### Shear modulus, bulk modulus and longitudinal speed of sound of crystals of two elements

For 7 crystals of two elements, the table gives the shear modulus, bulk modulus and longitudinal speed of sound as calculated with GAM in VASP 6.6.1.

\begin{tabular}{lrrrr}
\hline
crystal & structure & shear modulus (GPa) & bulk modulus (GPa) & longitudinal speed of sound (km/s) \\
\hline
SnO2 & I-42d & 7.58 & 17.42 & 2.78 \\
GeO2 & I-42d & 20.49 & 31.01 & 4.10 \\
ScP & rock salt & 61.37 & 91.75 & 7.14 \\
TiP & rock salt & 77.87 & 130.55 & 7.24 \\
CO2 & I-42d & 135.04 & 154.41 & 10.29 \\
HfIr & P4/mmm & 74.71 & 196.15 & 4.10 \\
VIr & P4/mmm & 142.46 & 258.03 & 5.53 \\
\hline
\end{tabular}

Of all crystals in the table, CO2 has the highest longitudinal speed of sound (10.29 km/s) and SnO2 the lowest (2.78 km/s). Most crystals that have a higher longitudinal speed of sound also show a higher shear modulus. Compare TiP with VIr: TiP has the higher longitudinal speed of sound, 7.24 km/s against 5.53 km/s, while its shear modulus of 77.87 GPa is lower than the 142.46 GPa of VIr.